# Point defects in crystals that contain tantalum: calculated distance to the site's neighbours, substitution energy and density of states near the Fermi level

The table below lists the distance to the site's neighbours, substitution energy and density of states near the Fermi level of 9 point defects in crystals that contain tantalum, all calculated with r2SCAN+D3(BJ) in the unnamed code.

```
crystal     crystal structure                      defect  mean distance to neighbours (Å)  substitution energy (eV)  DOS within 0.4 eV of the Fermi level (states/eV per atom)
TaSe2                   P-6m2  As-doped, cell of 36 atoms                             2.55                       1.6                                                        0.6
Ta2Si                  I4/mcm  Hf-doped, cell of 24 atoms                             3.02                      -0.2                                                        0.5
TaS2                     R-3m   F-doped, cell of 24 atoms                             2.34                      -1.8                                                        0.5
Ta2W2TeS7                P3m1  Bi-doped, cell of 36 atoms                             3.10                       2.5                                                        0.3
BaSrTa2O6              P4/mmm   F-doped, cell of 40 atoms                             2.13                       1.8                                                        0.3
Ta2Sn3Se10               C2/m  Bi-doped, cell of 30 atoms                             2.85                       0.7                                                        0.2
TaPt3Se4S4               P3m1  Br-doped, cell of 36 atoms                             2.84                      -0.1                                                        0.2
TaAl4Ir5               P4/mmm  Nb-doped, cell of 40 atoms                             2.85                       0.0                                                        0.2
TaMo3Se2S6                 Pm  Br-doped, cell of 24 atoms                             2.61                       0.0                                                        0.1
```

At 3.10 Å, the distance to the site's neighbours of Bi-doped Ta2W2TeS7 is largest among these crystals, and at 2.13 Å, that of F-doped BaSrTa2O6 is smallest. Comparing the distance to the site's neighbours with the density of states near the Fermi level across the table reveals no clear trend. Defect energies are stated for neutral defects, with atoms exchanged with the pure elements.